### Calculated values of volume per atom, band gap and density across crystals that contain chlorine

For 12 crystals that contain chlorine, we calculated the volume per atom, band gap and density with LAK, using VASP 6.6.1, and the results are collected in the table below. No calculation is needed for the mean atomic mass, which follows from the formula of each crystal.

\begin{tabular}{lrrrr}
\hline
crystal & volume per atom (Å³) & band gap (eV) & mean atomic mass (u) & density (g/cm³) \\
\hline
LiCl (rock salt) & 16.35 & 7.9 & 21 & 2.2 \\
Mg2AsCl (R3m) & 26.81 & 0.4 & 40 & 2.5 \\
K2ICl (P4/mmm) & 37.96 & 4.7 & 60 & 2.6 \\
KGeAsCl2 (P-6m2) & 29.26 & 0.0 & 52 & 2.9 \\
Rb2ClF (P4/mmm) & 30.01 & 5.3 & 56 & 3.1 \\
Cs2NaYCl6 (Fm-3m) & 30.52 & 5.7 & 59 & 3.2 \\
In3BrCl2 (P-6m2) & 36.13 & 1.9 & 83 & 3.8 \\
KHgCl3 (cubic perovskite) & 30.27 & 0.2 & 69 & 3.8 \\
BaCl2 (P-62m) & 30.21 & 5.1 & 69 & 3.8 \\
Cs2AgBiCl6 (Fm-3m) & 32.29 & 2.5 & 80 & 4.1 \\
CsCdBrCl2 (P4/mmm) & 31.50 & 2.3 & 79 & 4.2 \\
Cs2Cd2Br5Cl (I4/mmm) & 34.17 & 1.8 & 93 & 4.5 \\
\hline
\end{tabular}

- The values of the volume per atom span from 16.35 Å³, found for LiCl, to 37.96 Å³, found for K2ICl.
- The mean atomic mass and the volume per atom largely move together, so a higher mean atomic mass mostly comes with a larger volume per atom.
- Compare Cs2AgBiCl6 with K2ICl. The mean atomic mass is higher for Cs2AgBiCl6 (80 u against 60 u), but the volume per atom of Cs2AgBiCl6 is smaller (32.29 Å³ against 37.96 Å³).